# Numerical results for zinc vacancies: maximum shift of a host atom and outward shift of the neighbours

The following table holds the maximum shift of a host atom and outward shift of the neighbours of 12 zinc vacancies. The values come from calculations in LAMMPS 22 Jul 2025 with Stillinger-Weber.

| crystal | crystal structure | defect | max. shift of a host atom (Å) | mean outward shift of neighbours (Å) |
|---|---|---|---|---|
| Zn5SeS4 | R3m | Zn vacancy (site 5 of 5), cell of 29 atoms | 0.34 | -0.33 |
| Zn2Cd3S5 | Cm | Zn vacancy (site 2 of 2), cell of 29 atoms | 0.37 | -0.33 |
| ZnCdTeSe | Cm | Zn vacancy, +2.25% biaxial strain in the (11-20) plane, cell of 31 atoms | 0.34 | -0.02 |
| ZnS | P6_3mc | Zn vacancy (site 3 of 3), cell of 35 atoms | 0.34 | -0.32 |
| Zn2TeSe | R3m | Zn vacancy (next to 3 Se and 1 Te), cell of 27 atoms | 0.13 | 0.08 |
| ZnCdSe2 | P-4m2 | Zn vacancy, +3% biaxial strain in the (001) plane, cell of 31 atoms | 0.39 | -0.37 |
| Zn7Te3Se2S2 | Cm | Zn vacancy (site 7 of 7), cell of 27 atoms | 0.37 | -0.23 |
| Zn3Cd2Se4S | R3m | Zn vacancy (site 1 of 3), cell of 29 atoms | 0.40 | -0.37 |
| Zn2SeS | P3m1 | Zn vacancy (next to 1 S and 3 Se), cell of 35 atoms | 0.33 | -0.22 |
| Zn2CdHg2Te5 | Cm | Zn vacancy (site 1 of 2), cell of 29 atoms | 0.46 | -0.43 |
| CdZnS2 | R3m | Zn vacancy, cell of 27 atoms | 0.70 | -0.19 |
| ZnCdSeS | P3m1 | Zn vacancy, −1.5% biaxial strain in the (0001) plane, cell of 35 atoms | 0.09 | 0.05 |

The outward shift of the neighbours and the maximum shift of a host atom tend to move in opposite directions: where the outward shift of the neighbours is larger, the maximum shift of a host atom is mostly smaller. Compared with the Zn vacancy in Zn5SeS4, the Zn vacancy in CdZnS2 has a larger outward shift of the neighbours (-0.19 Å against -0.33 Å) but a maximum shift of a host atom that is larger (0.70 Å against 0.34 Å). This pair runs against the tendency. The maximum shift of a host atom is largest for the Zn vacancy in CdZnS2, at 0.70 Å, and smallest for the Zn vacancy in ZnCdSeS, at 0.09 Å. Averaged over the 8 crystals that contain selenium, the maximum shift of a host atom is 0.30 Å. For the remaining crystals it is 0.47 Å.